# Formation energy, mean nearest-neighbour distance, bulk modulus and shear modulus of crystals that contain carbon

Each of the 20 crystals that contain carbon in this table has its formation energy, mean nearest-neighbour distance, bulk modulus and shear modulus given, calculated with PET-OMat-S in UPET.

| crystal | formation energy (eV/atom) | mean nearest-neighbour distance (Å) | bulk modulus (GPa) | shear modulus (GPa) |
|---|---|---|---|---|
| Si3Ge3PbC (R3m) | 0.367 | 2.1995 | 73 | 29.40 |
| ZnSnTeC (I2_12_12_1) | 0.442 | 2.3066 | 64 | 34.43 |
| GeSn2C (Cm) | 0.572 | 2.3695 | 66 | 34.80 |
| Si6GeSn2C3 (P1) | 0.386 | 1.9496 | 79 | 44.55 |
| Al2CS (P3m1) | -0.470 | 2.0470 | 90 | 58.38 |
| TiSiC2 (Pm) | -0.111 | 1.9374 | 176 | 65.59 |
| Al4SeC2S (I-4) | -0.520 | 2.0923 | 106 | 65.82 |
| Mn6GaInC2 (R-3m) | -0.114 | 2.0827 | 130 | 67.15 |
| TiGeC2 (P6_3mc) | 0.199 | 2.0188 | 157 | 68.97 |
| CoIr3C (P4/mmm) | 0.480 | 2.1415 | 277 | 72.45 |
| Si3C (P-4m2) | 0.225 | 2.0697 | 124 | 75.67 |
| Nb2SnC (P6_3/mmc) | -0.465 | 2.4099 | 157 | 84.05 |
| Cr4MoAs4C (P3m1) | 0.012 | 2.3496 | 165 | 96.97 |
| Ta4Nb2CN2 (C2) | -0.796 | 2.1687 | 258 | 106.32 |
| Hf8Al2C3N3 (P3m1) | -1.194 | 2.3561 | 178 | 119.86 |
| Zr2Hf2CN3 (R3m) | -1.632 | 2.2755 | 236 | 144.06 |
| Ta5NbC3N3 (Imm2) | -0.732 | 2.1182 | 286 | 160.36 |
| TaNb2C3 (P2/m) | -0.563 | 2.2368 | 294 | 163.27 |
| TiNb2CN2 (Amm2) | -0.920 | 2.2189 | 265 | 165.88 |
| HfTi2MoC4 (P2/m) | -0.695 | 2.1853 | 265 | 183.71 |

Crystals with a higher shear modulus mostly have a lower formation energy. Si3C and Al2CS go against this. Si3C has the higher shear modulus, 75.67 GPa to 58.38 GPa, while its formation energy of 0.225 eV/atom is higher than the -0.470 eV/atom of Al2CS. Compare Cr4MoAs4C with Al4SeC2S as well. The shear modulus is higher for Cr4MoAs4C (96.97 GPa) than for Al4SeC2S (65.82 GPa), and still the formation energy of Cr4MoAs4C is higher: 0.012 eV/atom against -0.520 eV/atom. The formation energy ranges from -1.632 eV/atom for Zr2Hf2CN3 up to 0.572 eV/atom for GeSn2C.